# Exercise: band gap and effective electron mass of crystals that contain oxygen

Below are 9 crystals that contain oxygen. Their band gap and effective electron mass were computed at the revPBE+D3(BJ) level with GPAW. Before these calculations, all structures had been relaxed with PBE.

```
crystal            band gap (eV)  electron mass (mₑ)
BeO (wurtzite)             7.401               0.531
SrLi2MgP2O8 (P-3)          5.905               0.490
BaLi2MgP2O8 (P-3)          5.895               0.490
RbLi6BiO6 (R-3m)           1.608               0.489
NaLi6BiO6 (R-3m)           1.510               0.483
CsLi6BiO6 (R-3m)           1.588               0.450
Li6AgBiO6 (R-3m)           0.681               0.333
Si2GeSnO8 (Pm)             2.057               0.309
Mg2ZnCdO4 (Pm)             1.292               0.259
```

For BeO the band gap is 7.401 eV, the largest value in the table. For Li6AgBiO6 it is 0.681 eV, the smallest value. Compare any two crystals in the table. In most cases, the one with the larger band gap also has the larger effective electron mass. Si2GeSnO8 and NaLi6BiO6 run against this tendency. Although Si2GeSnO8 has the larger band gap (2.057 eV, compared with 1.510 eV for NaLi6BiO6), its effective electron mass of 0.309 mₑ is smaller than the 0.483 mₑ of NaLi6BiO6.

These results do not show which crystals can actually be made. Some of the crystals are known only from calculations.